Below you will find 10 crystals that contain yttrium. Their melting point and product of resistivity and mean free path were calculated with PBEsol, and VASP 6.6.1 was the program used. Melting points come from a machine-learned potential, with a correction to PBEsol.

| crystal | structure | melting point (K) | resistivity × mean free path (×10⁻¹⁶ Ω m²) |
|---|---|---|---|
| YBi | rock salt | 1947.97 | 51.796 |
| YSb | rock salt | 2200.63 | 47.740 |
| YAl2 | cubic Laves | 1792.53 | 17.292 |
| YGa2 | P6/mmm | 1559.23 | 14.314 |
| YZn5 | P6/mmm | 1079.32 | 14.224 |
| YHg | CsCl type | 1617.15 | 12.197 |
| YAu | CsCl type | 1791.52 | 11.731 |
| YMg | CsCl type | 1087.86 | 11.268 |
| YCu | CsCl type | 1231.89 | 11.159 |
| YSi2 | P6/mmm | 1414.77 | 7.798 |

The largest product of resistivity and mean free path belongs to YBi, at 51.796 ×10⁻¹⁶ Ω m². At the other end sits YSi2, whose product of resistivity and mean free path of 7.798 ×10⁻¹⁶ Ω m² is the smallest in the table. As a general pattern, the melting point tends to be higher where the product of resistivity and mean free path is larger. Some crystals may not follow it.

Exceptions do occur, such as YZn5 compared with YSi2. With 14.224 ×10⁻¹⁶ Ω m² against 7.798 ×10⁻¹⁶ Ω m², YZn5 has the larger product of resistivity and mean free path, but its melting point (1079.32 K) is lower than that of YSi2 (1414.77 K). Two crystals, YGa2 and YZn5, have nearly equal product of resistivity and mean free path (14.314 ×10⁻¹⁶ Ω m², 14.224 ×10⁻¹⁶ Ω m²). Their melting point, on the other hand, is clearly different: 1559.23 K compared with 1079.32 K.